Calculations with PBEsol in CP2K gave the maximum atomic spin moments for 20 crystals of two elements, which are tabulated below. All calculations used structures previously relaxed with PBE. The mean atomic mass in the table was obtained directly from the formula and not from the calculations.

```
crystal   structure  mean atomic mass (u)  max. spin moment of an atom (μB)
MnRu3        P4/mmm                  89.5                             2.947
FeRu           R-3m                  78.5                             2.362
ScNi5        P6/mmm                  56.4                             0.390
FeCo3         P-6m2                  58.2                             2.549
NiF2         rutile                  32.2                             1.630
Ni2Pd      P6_3/mmc                  74.6                             0.880
Fe2Ni          Cmmm                  56.8                             2.712
Au7Mo         Im-3m                 184.3                             0.000
MnF2         rutile                  31.0                             4.871
Cr5Te8        P-3m1                  98.5                             3.518
Fe2Ni          Cmcm                  56.8                             2.708
MnNi         P4/mmm                  56.8                             3.713
VO2            I4/m                  27.6                             1.167
Ni3Pt    Cu3Au type                  92.8                             0.697
FeCo7        P4/mmm                  58.5                             2.668
Cr2S3           R-3                  40.0                             2.979
MnPt         P4/mmm                 125.0                             4.147
VO2        P4_2/mnm                  27.6                             1.172
FeCo           Imma                  57.4                             2.786
FeF2         rutile                  31.3                             3.774
```

Among these crystals, the maximum atomic spin moment was largest for MnF2, with 4.871 μB, and smallest for Au7Mo, with 0.000 μB. We found no systematic connection between the mean atomic mass and the maximum atomic spin moment here. The crystals ScNi5 and MnNi had nearly the same mean atomic mass (56.4 u and 56.8 u) but clearly different values of maximum atomic spin moment (0.390 μB and 3.713 μB). A mean maximum atomic spin moment of 3.920 μB was found for the 4 crystals that contain manganese, and one of 2.000 μB for the rest.